**Crystals that contain germanium, with calculated densities of states near the Fermi level**

For 11 crystals that contain germanium we calculated the densities of states near the Fermi level with LDA, using GPAW, and collected the results in the table below. The structures used here are not relaxed with the same method. They were relaxed earlier with r2SCAN. The column with the mean atomic mass was not calculated. It is simply worked out from the chemical formula.

| crystal | DOS within 0.2 eV of the Fermi level (states/eV per atom) | mean atomic mass (u) |
|---|---|---|
| Li2MoGeSe6 (R-3) | 0.51 | 65.63 |
| MgSi2GeN4 (I-4) | 0.08 | 26.14 |
| TaGe2 (P6_222) | 0.37 | 108.74 |
| ZrTiSiGe (Pmmm) | 0.55 | 59.95 |
| Co2Ge (P6_3/mmc) | 1.09 | 63.50 |
| Ge3Sn2 (Cm) | 0.06 | 91.06 |
| Ti2WSi2Ge4 (C2) | 0.31 | 69.58 |
| PdGe (Pnma) | 0.25 | 89.53 |
| Ni3IrSi2Ge2 (Pm) | 0.29 | 71.22 |
| Pt2SiGe (Pmn2_1) | 0.24 | 122.72 |
| Si5GeSn2 (P3m1) | 0.20 | 56.31 |

The mean atomic mass and the density of states near the Fermi level do not follow each other in any clear way here. Of the crystals listed, Co2Ge has the highest density of states near the Fermi level (1.09 states/eV per atom) and Ge3Sn2 the lowest (0.06 states/eV per atom).